The following table covers 9 crystals of space group I4/mmm. The Fermi velocity and density of states near the Fermi level given there were calculated in GPAW with PW91. Before these calculations, the structures were relaxed with PBEsol. The mean atomic mass in the table is not a result of the calculations. It follows directly from the formula.

<table>
<tr><th>crystal</th><th>mean atomic mass (u)</th><th>mean Fermi velocity (×10⁵ m/s)</th><th>DOS within 0.2 eV of the Fermi level (states/eV per atom)</th></tr>
<tr><td>In2Se</td><td>102.9</td><td>5.7</td><td>0.2</td></tr>
<tr><td>TaSi2</td><td>79.0</td><td>7.6</td><td>0.3</td></tr>
<tr><td>NbSi2</td><td>49.7</td><td>6.8</td><td>0.3</td></tr>
<tr><td>Hf2Au</td><td>184.7</td><td>4.9</td><td>0.4</td></tr>
<tr><td>WMo2</td><td>125.2</td><td>7.2</td><td>0.6</td></tr>
<tr><td>NbAl2</td><td>49.0</td><td>4.5</td><td>0.7</td></tr>
<tr><td>Ta2W</td><td>181.9</td><td>5.3</td><td>0.9</td></tr>
<tr><td>Co2W</td><td>100.6</td><td>1.8</td><td>1.4</td></tr>
<tr><td>Ti2W</td><td>93.2</td><td>2.7</td><td>1.7</td></tr>
</table>

The density of states near the Fermi level ranges from 0.2 states/eV per atom for In2Se to 1.7 states/eV per atom for Ti2W. Crystals with a higher density of states near the Fermi level tend, on the whole, to have a lower Fermi velocity. This does not hold for WMo2 and In2Se. The density of states near the Fermi level of WMo2 is higher, at 0.6 states/eV per atom against 0.2 states/eV per atom, but its Fermi velocity is higher, at 7.2 ×10⁵ m/s against 5.7 ×10⁵ m/s. Taking separately the 4 crystals that contain tungsten, I find a mean density of states near the Fermi level of 1.1 states/eV per atom, compared with 0.4 states/eV per atom for the other crystals.